# A table of minimum direct gaps for crystals that contain arsenic

We calculated the minimum direct gaps for 6 crystals that contain arsenic, using MS2 in VASP 6.6.1, and collected the results in the table that follows. The starting point is a set of structures relaxed with LDA, a different method from the one behind these results. We didn't calculate the mean atomic mass. You can read it off the chemical formula.

| crystal | minimum direct gap (eV) | mean atomic mass (u) |
|---|---|---|
| AlInAsP (Pm) | 1.402 | 62 |
| Ga5As3P2 (I-4m2) | 1.546 | 64 |
| Ga3In2As3P2 (R3m) | 0.970 | 73 |
| GaInAsP (R3m) | 0.385 | 73 |
| Ga5Sb2As3 (I-4m2) | 0.410 | 82 |
| GaInAs2 (P3m1) | 0.172 | 84 |

Looking across the table, a higher mean atomic mass tends to come with a smaller minimum direct gap. Compare Ga5As3P2 with AlInAsP. The mean atomic mass is higher for Ga5As3P2 (64 u against 62 u), but the minimum direct gap of Ga5As3P2 is larger (1.546 eV against 1.402 eV). Of all the crystals here, the minimum direct gap is largest for Ga5As3P2 (1.546 eV) and smallest for GaInAs2 (0.172 eV).